# A table of density, volume per atom and formation energy for crystals that contain carbon

The table lists the density, volume per atom and formation energy of 12 crystals that contain carbon, all calculated with PBE in the unnamed code.

```
crystal,density (g/cm³),volume per atom (Å³),formation energy (eV/atom)
K4ZnSeC (R3m),2.31,32.1,0.00
Ge2Se6C (C222),3.75,31.0,0.29
FeCuC2O6 (R-3),4.05,9.8,-1.14
Si6GeSn2PbC6 (Pm),4.87,16.1,0.29
HfSi3Ge2C2 (Pm),5.87,15.3,0.01
Hf2Si4Ge5C (P3m1),6.29,18.6,0.32
Pr3InC (Pm-3m),7.10,25.7,-0.40
Nb3C2 (Pnma),8.05,12.5,-0.36
TaMoCN (P3m1),11.66,10.8,-0.43
Hf5C2N3 (R-3m),13.14,12.1,-1.44
Ta2C (P-31m),14.85,13.9,-0.61
Ta6CN2 (P312),15.28,13.6,-0.84
```

At 32.1 Å³, the volume per atom of K4ZnSeC is the largest in the table. At the other end stands FeCuC2O6, whose volume per atom of 9.8 Å³ is the smallest. On the whole, the formation energy is higher where the volume per atom is larger, although the rule is not strict. K4ZnSeC and Hf2Si4Ge5C provide a counterexample. The volume per atom of K4ZnSeC is larger (32.1 Å³ against 18.6 Å³), but the formation energy of K4ZnSeC is lower (0.00 eV/atom against 0.32 eV/atom). A mean volume per atom of 12.2 Å³ belongs to the 3 crystals that contain nitrogen, and one of 19.4 Å³ to all the others.